For 13 crystals of space group R3, we calculated the band gaps with PBE in SIESTA 5.4.2, and the results are collected in the table below. Prior to these calculations, all structures were relaxed with PBEsol. The mean atomic mass is not a calculated quantity but follows directly from the chemical formula.

```json
[
  {"crystal": "Li2Ta3NbAg2O12", "mean atomic mass (u)": 53, "band gap (eV)": 2.1},
  {"crystal": "Cu2SiGeO6", "mean atomic mass (u)": 32, "band gap (eV)": 0.0},
  {"crystal": "Mn3SeO6", "mean atomic mass (u)": 34, "band gap (eV)": 0.5},
  {"crystal": "Ti2RuBiO6", "mean atomic mass (u)": 50, "band gap (eV)": 0.0},
  {"crystal": "Sc3Ga3WO12", "mean atomic mass (u)": 38, "band gap (eV)": 3.3},
  {"crystal": "MnAl3O6", "mean atomic mass (u)": 23, "band gap (eV)": 0.0},
  {"crystal": "CrFeCo6Si8", "mean atomic mass (u)": 43, "band gap (eV)": 0.0},
  {"crystal": "AlBiO3", "mean atomic mass (u)": 57, "band gap (eV)": 2.4},
  {"crystal": "Cr2W3MoN6", "mean atomic mass (u)": 70, "band gap (eV)": 0.0},
  {"crystal": "Li2Nb2S3O3", "mean atomic mass (u)": 34, "band gap (eV)": 0.6},
  {"crystal": "Nb2VMoO6", "mean atomic mass (u)": 43, "band gap (eV)": 0.0},
  {"crystal": "Y3AlO6", "mean atomic mass (u)": 39, "band gap (eV)": 4.7},
  {"crystal": "Ru4Si3Ge", "mean atomic mass (u)": 70, "band gap (eV)": 0.2}
]
```

In the present data, mean atomic mass and band gap vary largely independently of each other. Of the crystals in the table, 3 contain aluminium. Their mean band gap is 2.4 eV, whereas that of the others is 0.7 eV.